Minimum optical phonon frequency, transverse speed of sound, lattice parameter a and longitudinal speed of sound of crystals of space group Fm-3m that contain oxygen

We ran PET-OMat-S calculations in UPET for 17 crystals of space group Fm-3m that contain oxygen. The table shows the resulting minimum optical phonon frequency, transverse speed of sound, lattice parameter a and longitudinal speed of sound.

```
crystal    min. optical phonon at Γ (cm⁻¹)  transverse speed of sound (km/s)   a (Å)  longitudinal speed of sound (km/s)
ZnWPb2O6                           -144.67                              2.08  8.1125                                4.50
NiMoPb2O6                          -122.19                              2.57  8.0052                                5.00
SrRu2PbO6                          -192.90                              2.70  7.9617                                5.46
La2MnFeO6                          -208.93                              2.84  7.8531                                5.27
Ba2LaFeO6                            57.65                              2.91  8.4985                                5.26
MnZn6O8                              72.54                              3.06  8.6290                                6.09
SrCaRu2O6                          -233.77                              3.08  7.8852                                6.27
MnCo6O8                             112.86                              3.28  8.5499                                6.31
La2TiFeO6                          -217.01                              3.36  7.8350                                6.17
BaSrHf2O6                          -110.30                              3.58  8.3408                                6.14
KBaTa2O6                            123.61                              3.63  8.1615                                6.41
RbLaV2O6                           -604.40                              3.63  7.8514                                6.82
La2CrFeO6                          -240.21                              3.65  7.8757                                5.04
Ba2TiMoO6                           119.46                              3.77  8.1639                                6.57
LaAl2FeO6                          -266.40                              3.95  7.4993                                7.26
KBaTi2O6                           -183.57                              4.39  8.0064                                7.54
WMoO6                              -182.31                              4.62  7.6729                                8.10
```

A higher transverse speed of sound tends to go with a higher longitudinal speed of sound. Compare La2CrFeO6 and SrCaRu2O6. La2CrFeO6 has a higher transverse speed of sound (3.65 km/s, against 3.08 km/s for SrCaRu2O6), but a lower longitudinal speed of sound (5.04 km/s, against 6.27 km/s). The transverse speed of sound of RbLaV2O6 is 3.63 km/s, close to the 3.65 km/s of La2CrFeO6. Yet the longitudinal speed of sound is 6.82 km/s for RbLaV2O6 and 5.04 km/s for La2CrFeO6.

Imaginary phonon frequencies appear in the table as negative numbers. Any one of them shows that the structure is not stable as it is.